## Table of elastic constant C11, shear modulus, mean nearest-neighbour distance and Debye temperature: crystals with the antifluorite structure

For 13 crystals with the antifluorite structure I calculated the elastic constant C11, shear modulus, mean nearest-neighbour distance and Debye temperature with PBEsol, using Quantum ESPRESSO 7.5. The results are in the table.

| crystal | C11 (GPa) | shear modulus (GPa) | mean nearest-neighbour distance (Å) | elastic Debye temperature (K) |
|---|---|---|---|---|
| Cu2C | 376.5 | 74.4 | 2.1266 | 481 |
| Zn2C | 314.8 | 84.9 | 2.2205 | 513 |
| Mg2C | 284.6 | 83.0 | 2.3472 | 792 |
| Ir2P | 633.3 | 103.1 | 2.3957 | 348 |
| Al2Co | 204.1 | 53.1 | 2.4252 | 480 |
| Li2S | 85.8 | 33.6 | 2.4488 | 593 |
| Ti2Ni | 166.8 | 10.7 | 2.4987 | 191 |
| Ir2Sb | 322.1 | 68.3 | 2.5993 | 268 |
| Ga2Hg | 54.2 | 2.9 | 2.7641 | 71 |
| Na2S | 55.4 | 18.4 | 2.8174 | 363 |
| In2Ge | 57.1 | 4.1 | 2.9229 | 92 |
| K2Pt | 31.2 | 7.9 | 3.2192 | 137 |
| Sr2Si | 67.0 | 18.2 | 3.2646 | 241 |

Of all entries, Sr2Si comes out with the largest mean nearest-neighbour distance (3.2646 Å). The smallest mean nearest-neighbour distance is that of Cu2C, at 2.1266 Å. As a rule in this table, a larger mean nearest-neighbour distance goes together with a lower shear modulus. An exception is Sr2Si: its mean nearest-neighbour distance is larger than that of Ga2Hg (3.2646 Å against 2.7641 Å), yet its shear modulus is higher (18.2 GPa against 2.9 GPa).